### Mean nearest-neighbour distance and shear modulus computed for a set of crystals of three elements

Below are the mean nearest-neighbour distance and shear modulus of 10 crystals of three elements. They were calculated with VASP, using PBE+D3(BJ).

```
crystal             mean nearest-neighbour distance (Å)  shear modulus (GPa)
In2SeS (P6_3mc)                                  2.5975                14.82
Al4Se3S (P3m1)                                   2.4176                18.79
In2Se2S (P-3m1)                                  2.6862                15.10
GaIn3Se4 (Pm)                                    2.5870                15.96
GaInSe2 (Pm)                                     2.5092                17.07
NbSeS (P-3m1)                                    2.5051                36.34
ZnSnS2 (Cm)                                      2.4078                21.73
GaInS2 (P6_3mc)                                  2.4411                18.71
Sb4Te3Se3 (Pmn2_1)                               2.7873                11.70
WMo3S8 (Pmm2)                                    2.4000                46.70
```

Of all entries, the mean nearest-neighbour distance of Sb4Te3Se3 was largest (2.7873 Å), and that of WMo3S8 was smallest (2.4000 Å). Crystals with a higher shear modulus mostly had a smaller mean nearest-neighbour distance. NbSeS was an exception when compared with Al4Se3S. Its shear modulus was higher, 36.34 GPa against 18.79 GPa, and yet its mean nearest-neighbour distance was larger, 2.5051 Å against 2.4176 Å.